Table 1 gives calculated values of transverse speed of sound and mean nearest-neighbour distance for 12 crystals of space group R-3m. The calculations used PBE and were run in the unnamed plane-wave code.

```json
[
  {"crystal": "HfTi4N5", "transverse speed of sound (km/s)": 4.94, "mean nearest-neighbour distance (Å)": 2.148},
  {"crystal": "La4ZrHf3O14", "transverse speed of sound (km/s)": 3.43, "mean nearest-neighbour distance (Å)": 2.170},
  {"crystal": "MnO", "transverse speed of sound (km/s)": 2.86, "mean nearest-neighbour distance (Å)": 2.217},
  {"crystal": "ZrGeN2", "transverse speed of sound (km/s)": 3.93, "mean nearest-neighbour distance (Å)": 2.301},
  {"crystal": "Ge3Sn3P8", "transverse speed of sound (km/s)": 1.57, "mean nearest-neighbour distance (Å)": 2.484},
  {"crystal": "TiSn3S8", "transverse speed of sound (km/s)": 2.45, "mean nearest-neighbour distance (Å)": 2.526},
  {"crystal": "TiNbAl2Ru4", "transverse speed of sound (km/s)": 3.44, "mean nearest-neighbour distance (Å)": 2.637},
  {"crystal": "Cs4TiGeCl12", "transverse speed of sound (km/s)": 1.20, "mean nearest-neighbour distance (Å)": 2.665},
  {"crystal": "In2SbP", "transverse speed of sound (km/s)": 1.80, "mean nearest-neighbour distance (Å)": 2.856},
  {"crystal": "SrPbCl4", "transverse speed of sound (km/s)": 1.71, "mean nearest-neighbour distance (Å)": 3.048},
  {"crystal": "LiBiTe2", "transverse speed of sound (km/s)": 1.64, "mean nearest-neighbour distance (Å)": 3.080},
  {"crystal": "KBiTe2", "transverse speed of sound (km/s)": 1.61, "mean nearest-neighbour distance (Å)": 3.283}
]
```

The data show a tendency for the transverse speed of sound and the mean nearest-neighbour distance to move in opposite directions. A crystal with a higher transverse speed of sound mostly has a smaller mean nearest-neighbour distance. In2SbP runs against this tendency when compared with Ge3Sn3P8. Its transverse speed of sound is higher, with 1.80 km/s as opposed to 1.57 km/s. Its mean nearest-neighbour distance, however, is larger, with 2.856 Å as opposed to 2.484 Å. La4ZrHf3O14 and TiNbAl2Ru4 have nearly the same transverse speed of sound, 3.43 km/s and 3.44 km/s. Their mean nearest-neighbour distances differ clearly, at 2.170 Å and 2.637 Å.